**The surface energy and mean nearest-neighbour distance of films with (110) faces from calculation**

I calculated the surface energy and mean nearest-neighbour distance of 9 films with (110) faces with CHGNet 0.3.0, using the chgnet package, and collect the results in the table below.

| crystal | crystal structure | film | surface energy (J/m²) | mean nearest-neighbour distance (Å) |
|---|---|---|---|---|
| LiGaTe2(110) | I-42d | 9.1 Å | 0.177 | 2.61 |
| InP(110) | zinc blende | 6.3 Å | 0.224 | 2.52 |
| GaCuSe2(110) | I-42d | 10.0 Å | 0.234 | 2.39 |
| GdVO4(110) | I4_1/amd | 5.1 Å | 0.543 | 1.83 |
| AlFe(110) | CsCl type | 8.3 Å | 1.244 | 2.49 |
| V2ZnAl(110) | P4/mmm | 3.7 Å | 1.419 | 2.57 |
| V2BC(110) | P4/mmm | 6.3 Å | 1.463 | 2.03 |
| ScN(110) | rock salt | 12.8 Å | 1.508 | 2.16 |
| SiO2(110) | I-4 | 12.5 Å | 1.577 | 1.61 |

At 1.577 J/m², the surface energy of SiO2(110) is the highest in the table. The lowest surface energy, 0.177 J/m², belongs to LiGaTe2(110). The surface energy and the mean nearest-neighbour distance broadly run against each other in this table. A higher surface energy usually comes with a smaller mean nearest-neighbour distance.

I find a departure from this tendency in V2ZnAl(110) and GaCuSe2(110). The surface energy is 1.419 J/m² for V2ZnAl(110) and 0.234 J/m² for GaCuSe2(110), so it is higher for V2ZnAl(110), yet the mean nearest-neighbour distance of V2ZnAl(110), 2.57 Å, is larger than the 2.39 Å of GaCuSe2(110). The comparison of ScN(110) with GdVO4(110) runs against the tendency too: the surface energy is higher for ScN(110) (1.508 J/m²) than for GdVO4(110) (0.543 J/m²), but the mean nearest-neighbour distance of ScN(110) (2.16 Å) is larger than the 1.83 Å I calculate for GdVO4(110).